### Worked example: mean nearest-neighbour distance and work function of films that contain lanthanum

The table below lists the mean nearest-neighbour distance and work function of 19 films that contain lanthanum. All values were calculated with PBEsol in GPAW.

| crystal | crystal structure | film | mean nearest-neighbour distance (Å) | work function (eV) |
|---|---|---|---|---|
| CaLaBi4(001) | – | 9 Å, La at the surface | 3.125 | 3.550 |
| LaIn3(111) | Cu3Au type | 5.4 Å | 3.035 | 3.466 |
| Li2LaAu9(0001) | – | 7 Å, Li at the surface | 2.826 | 4.598 |
| LaLuInPd2(100) | – | 8 Å, La at the surface | 2.817 | 2.657 |
| LaPd3(111) | Cu3Au type | 4.8 Å | 2.799 | 3.379 |
| LaMgPt2(111) | – | 9 Å, Pt at the surface | 2.766 | 4.023 |
| LaGa2(001) | Imma | 4.2 Å | 2.761 | 2.984 |
| LaScIr6(111) | – | 9 Å, La at the surface | 2.706 | 2.802 |
| LaAl3Au(100) | I4mm | 6.5 Å | 2.695 | 3.967 |
| LaCu2(10-11) | P6/mmm | 13.2 Å | 2.628 | 3.243 |
| LaAl3Cu(100) | – | 8 Å, Cu at the surface | 2.600 | 3.965 |
| LaIrGe3(100) | I4mm | 8.8 Å | 2.572 | 4.188 |
| La2Al6NiCu(100) | – | 8 Å, Ni at the surface | 2.559 | 3.898 |
| La2Al6CoCu(100) | – | 8 Å, Co at the surface | 2.543 | 3.913 |
| LaRhSi3(100) | I4mm | 4.2 Å | 2.530 | 4.146 |
| LaMnSi(100) | P4/nmm | 10.0 Å | 2.495 | 2.882 |
| LaCo2As2(101) | I4/mmm | 7.5 Å | 2.404 | 4.343 |
| LaCo2B2(100) | I4/mmm | 7.1 Å | 2.115 | 3.912 |
| LaC2(110) | I4/mmm | 11.0 Å | 1.737 | 2.535 |

The work function does not follow the mean nearest-neighbour distance in any clear way for the crystals listed here.